**Calculated values of band gaps for crystals of space group I4/mmm that contain oxygen**

Calculations with PBEsol, carried out in Quantum ESPRESSO, gave the band gaps of 15 crystals of space group I4/mmm that contain oxygen shown in the table. The geometries used here were taken from earlier relaxations with PBE. The values of mean atomic mass were taken from the formulas and were not part of the computed results.

| crystal | mean atomic mass (u) | band gap (eV) |
|---|---|---|
| Ba2HfO4 | 73.88 | 3.371 |
| Sr3Hf2O7 | 60.99 | 3.680 |
| SnPb2O4 | 85.30 | 1.953 |
| CrCd2O4 | 48.69 | 0.000 |
| Nb2O5 | 37.97 | 0.995 |
| Ba2GeO4 | 58.76 | 2.119 |
| Sr2HfO4 | 59.68 | 3.699 |
| Ba2Tl2CuO6 | 76.63 | 0.000 |
| Ta2O5 | 63.13 | 1.611 |
| Ba4CaO5 | 66.94 | 2.101 |
| Hg2WO4 | 92.72 | 0.000 |
| Ba2ZrO4 | 61.41 | 3.037 |
| La2CrO4 | 56.26 | 0.000 |
| Ba2TiO4 | 55.22 | 1.786 |
| Ba2SnO4 | 65.34 | 2.348 |

Within this table, the mean atomic mass could not be predicted from the band gap. The 3 crystals that contain hafnium had a mean band gap of 3.583 eV, compared with 1.329 eV for the remainder.